### The Fermi velocity and net spin moment per atom of crystals of the CdI2 type

For 9 crystals of the CdI2 type we have calculated the Fermi velocity and net spin moment per atom with PBE, using FLEUR MaX-R8.1, and the results are collected in the following table. The structures used here are not relaxed with the present method but had been relaxed earlier with PBEsol. The mean atomic mass needs no calculation of this kind, since the formula determines it.

| crystal | mean atomic mass (u) | mean Fermi velocity (×10⁵ m/s) | net moment per atom (μB) |
|---|---|---|---|
| FeCo2 | 57.90 | 3.045 | 1.88 |
| Fe2Ni | 56.79 | 2.683 | 1.87 |
| Co2Ir | 103.36 | 3.209 | 1.14 |
| Co2Ru | 72.98 | 3.389 | 0.91 |
| NbCo2 | 70.26 | 3.095 | 0.89 |
| FeMo2 | 82.58 | 4.783 | 0.82 |
| VFe2 | 54.21 | 2.726 | 0.60 |
| CoAg2 | 91.56 | 4.015 | 0.55 |
| CoRu2 | 87.02 | 3.920 | 0.33 |

Crystals with a higher mean atomic mass tend to have a higher Fermi velocity as well, though the rule is not without exceptions. Exceptions exist, and Co2Ir and FeMo2 provide one. Although Co2Ir has the higher mean atomic mass of the two, 103.36 u against 82.58 u, its Fermi velocity of 3.209 ×10⁵ m/s is lower than that of FeMo2, 4.783 ×10⁵ m/s. The Fermi velocity spans a range from 2.683 ×10⁵ m/s for Fe2Ni up to 4.783 ×10⁵ m/s for FeMo2.